The table below lists the density of states near the Fermi level and volume per atom of 9 crystals of space group R3m, calculated with r2SCAN in the unnamed plane-wave code. The mean atomic mass in the table is not a result of the calculations but follows directly from the formula.

| crystal | mean atomic mass (u) | DOS within 0.2 eV of the Fermi level (states/eV per atom) | volume per atom (Å³) |
|---|---|---|---|
| Ti2Si3Sn2C3 | 45 | 0.4 | 15.540 |
| TiNb4CN4 | 49 | 0.4 | 10.617 |
| TiWGeC | 79 | 0.6 | 13.460 |
| Ga3InBBi5 | 138 | 0.1 | 31.051 |
| GeSnC3 | 45 | 0.0 | 12.566 |
| InAu2Sn2Pb | 159 | 0.3 | 25.682 |
| SnGeSiC | 58 | 0.0 | 18.511 |
| Ga2In2Sb3N | 94 | 0.2 | 27.564 |
| Zr2HfTi2N5 | 53 | 0.4 | 10.969 |

The table suggests that the mean atomic mass generally follows the volume per atom: crystals whose volume per atom is larger mostly have a mean atomic mass that is higher too. Ti2Si3Sn2C3 is one case that doesn't fit. Its volume per atom of 15.540 Å³ is larger than the 10.969 Å³ of Zr2HfTi2N5. Its mean atomic mass of 45 u is lower than the 53 u of Zr2HfTi2N5.